Calculated bulk modulus, Young's modulus and longitudinal speed of sound of crystals that contain barium

For 15 crystals that contain barium, the bulk modulus, Young's modulus and longitudinal speed of sound were calculated with SevenNet-0+D3(BJ), using SevenNet, and the results are collected in the following table.

```
crystal             structure  bulk modulus (GPa)  Young's modulus (GPa)  longitudinal speed of sound (km/s)
BaLiCl3      cubic perovskite                39.5                   48.6                                4.22
BaLiGaF6                P-31c                49.4                   54.3                                4.35
BaSrF4                  Fd-3m                60.8                   62.9                                4.53
Ba2AgSbO6                I4/m                97.5                   93.1                                4.63
BaHfS3       cubic perovskite                74.8                   89.8                                4.65
BaLiH3       cubic perovskite                44.1                   76.5                                4.66
BaMgAg2P2O8             P-3m1                95.9                   90.2                                5.15
Ba2LaNbO6                C2/m               120.1                  105.5                                5.30
BaTaNO2                  P4mm               151.8                  230.9                                5.67
Ba2TaAsO6               Fm-3m               158.4                  165.1                                5.79
Ba2TaAlO6               Fm-3m               160.3                  223.2                                6.09
Ba3Zr2HfO9             P4/mmm               161.8                  236.8                                6.51
Ba2NbAlO6               Fm-3m               157.5                  219.6                                6.58
BaSi2O5                  C2/m               136.4                  186.0                                6.82
BaSrZrTiO6              F-43m               164.9                  223.7                                7.08
```

Of the crystals listed, BaSrZrTiO6 has the highest longitudinal speed of sound, at 7.08 km/s, and BaLiCl3 the lowest longitudinal speed of sound, at 4.22 km/s. As a rule, though with some exceptions, the crystals with a higher longitudinal speed of sound are also those with a higher bulk modulus. One departure concerns BaSi2O5 and Ba2TaAsO6. With a longitudinal speed of sound of 6.82 km/s, BaSi2O5 exceeds Ba2TaAsO6 (5.79 km/s), while its bulk modulus, at 136.4 GPa, is lower than that of Ba2TaAsO6, at 158.4 GPa. For Ba2AgSbO6 and BaLiH3 the longitudinal speed of sound is practically the same (4.63 km/s and 4.66 km/s), whereas the bulk modulus is not (97.5 GPa and 44.1 GPa). The mean longitudinal speed of sound is 5.96 km/s among the 10 crystals that contain oxygen and 4.48 km/s among those that do not.